The table below gives the c-axis Drude plasma energy, basal-plane product of resistivity and mean free path and formation energy of 9 crystals of space group P-6m2, all calculated with PBEsol in the unnamed code.

```
crystal  c-axis Drude plasma energy (eV)  basal-plane product of resistivity and mean free path (×10⁻¹⁶ Ω m²)  formation energy (eV/atom)
Cu2PdSn                             7.28                                                                  8.1                        0.08
Hf2TaN3                             3.43                                                                  8.3                       −1.42
NbWC2                               2.86                                                                  8.4                       −0.23
TaMoC2                              3.04                                                                  8.4                       −0.25
InCu2Sb                             5.96                                                                  9.9                       −0.03
TiTa2N3                             1.69                                                                 12.1                       −1.43
SrAlGe                              3.37                                                                 16.5                       −0.50
W2SiC                               5.16                                                                 19.2                       −0.06
SrCdSi                              2.49                                                                 24.2                       −0.35
```

In most cases, the crystal with the higher c-axis Drude plasma energy also has the higher formation energy. Hf2TaN3 and NbWC2 go against this. The c-axis Drude plasma energy of Hf2TaN3 is higher (3.43 eV against 2.86 eV), but its formation energy is lower (−1.42 eV/atom against −0.23 eV/atom).

Hf2TaN3 and SrAlGe show that a similar c-axis Drude plasma energy need not mean a similar formation energy: 3.43 eV and 3.37 eV, but −1.42 eV/atom and −0.50 eV/atom. The 3 crystals that contain tantalum have a mean formation energy of −1.03 eV/atom. For the others the mean is −0.18 eV/atom. Of the crystals in the table, Cu2PdSn has the highest formation energy, 0.08 eV/atom, and TiTa2N3 the lowest formation energy, −1.43 eV/atom.